### Table of computed effective hole mass and band gap for crystals that contain yttrium

This table gives calculated values of the effective hole mass and band gap for 8 crystals that contain yttrium. The calculations used mBJ and were carried out in VASP. The atomic positions and cell shapes were taken from earlier relaxations carried out with r2SCAN. The mean atomic mass requires no calculation of the crystal, since it is fixed by the chemical formula.

```
crystal     structure  hole mass (mₑ)  band gap (eV)  mean atomic mass (u)
YScAl2N4         P4mm             0.4           1.11                 30.48
YAlO3            R-3c             1.1           6.10                 32.78
NaY2FeO6          R-3             1.2           1.78                 35.26
Y2H2C           I-4m2             0.5           1.12                 38.37
LuYSi2O7         C2/m             4.1           6.88                 39.28
La2YAlO6         C2/m             1.4           4.13                 48.97
LuYTaNbO8          P2             2.3           4.33                 55.48
YAgSe2     P2_12_12_1             0.6           1.74                 88.68
```

Of all the entries, LuYSi2O7 shows the largest effective hole mass (4.1 mₑ), while YScAl2N4 shows the smallest effective hole mass (0.4 mₑ). In general, the effective hole mass tends to be larger where the band gap is larger. One deviation concerns YAlO3 and La2YAlO6. The band gap is larger for YAlO3, at 6.10 eV against 4.13 eV, but the effective hole mass of YAlO3, 1.1 mₑ, is smaller than that of La2YAlO6, 1.4 mₑ. On average, the effective hole mass is 2.0 mₑ for the 5 crystals that contain oxygen and 0.5 mₑ for the others.